# A look at elastic constant C33 and elastic constant C11 in crystals of space group P4/mmm

The table below lists the elastic constant C33 and elastic constant C11 of 17 crystals of space group P4/mmm, all calculated with SevenNet-0 in SevenNet.

| crystal | C33 (GPa) | C11 (GPa) |
|---|---|---|
| Sc2AlGaN4 | 382.23 | 434.15 |
| CrMoO6 | 358.32 | 384.29 |
| CoRuSi2 | 349.05 | 238.94 |
| CaHf2PbO6 | 327.43 | 331.46 |
| NiMo | 316.08 | 359.48 |
| Ca2NbSnO6 | 297.14 | 225.99 |
| TaNbCo6 | 279.48 | 281.00 |
| BaTiAl2O6 | 278.63 | 262.05 |
| Ti2Ta2NbRu5 | 266.24 | 262.03 |
| Zr2Hf2O | 261.38 | 214.04 |
| NaAgO | 256.97 | 64.23 |
| KLaSn2O6 | 256.48 | 245.04 |
| Mn6GaCdC2 | 212.16 | 176.17 |
| Fe2Co3Ni5 | 207.44 | 127.39 |
| TaAl | 202.48 | 209.08 |
| Al2CoCu | 139.65 | 169.60 |
| In6Pt | 60.90 | 60.39 |

Sc2AlGaN4 tops the list for elastic constant C11 with 434.15 GPa, while In6Pt comes last with 60.39 GPa. By and large, the higher the elastic constant C33, the higher the elastic constant C11. The tendency has exceptions, among them CoRuSi2 and TaNbCo6. Although the elastic constant C33 of CoRuSi2 is higher, at 349.05 GPa against 279.48 GPa, its elastic constant C11 is lower: 238.94 GPa against 281.00 GPa. A word of caution: calculations like these do not show that each crystal can be made, and some have never existed outside of paper.